Band gap and electron affinity of sheets that contain chlorine

The following 7 sheets that contain chlorine are listed with their band gap and electron affinity, as calculated in GPAW 26.7.0 with r2SCAN.

```
crystal,band gap (eV),electron affinity (eV)
ZnPbCl6,2.15,6.211
Hg3SiPb2Cl18,1.70,6.175
ScCl3,4.36,4.215
Cd2I2BrCl,2.99,3.728
Cd2Br3Cl,3.98,3.680
ZnSiCl6,4.38,3.519
Mg2ZnCl6,5.58,2.723
```

In most cases, the larger the electron affinity, the smaller the band gap. ZnPbCl6 and Hg3SiPb2Cl18 depart from this. The electron affinity of ZnPbCl6 is larger (6.211 eV against 6.175 eV), but its band gap is larger (2.15 eV against 1.70 eV). Of the crystals listed, Mg2ZnCl6 has the largest band gap and Hg3SiPb2Cl18 the smallest.